Calculated here with r2SCAN in the unnamed plane-wave code: minimum direct gap, lattice parameter c and density of 6 crystals of space group I4_1md that contain selenium, one row per crystal.

| crystal | minimum direct gap (eV) | c (Å) | density (g/cm³) |
|---|---|---|---|
| Al2Se3 | 3.11 | 11.07 | 3.468 |
| NaLuSeS | 2.32 | 11.58 | 5.692 |
| Ga2Se3 | 2.29 | 11.11 | 4.439 |
| LuAgSeS | 2.25 | 11.99 | 7.326 |
| LuCuSeS | 1.85 | 11.37 | 7.115 |
| In2Se3 | 1.81 | 11.97 | 4.501 |

- On the whole, density and lattice parameter c rise together. Where the density is higher, the lattice parameter c is mostly larger too.
- An exception is LuCuSeS against In2Se3. Its density is higher (7.115 g/cm³ against 4.501 g/cm³), yet its lattice parameter c is smaller (11.37 Å against 11.97 Å).
- As the varied element moves down its group (Al2Se3 11.07 Å, Ga2Se3 11.11 Å, In2Se3 11.97 Å), the lattice parameter c grows at each step.
- Looking down the lattice parameter c column, the values run from 11.07 Å for Al2Se3 to 11.99 Å for LuAgSeS.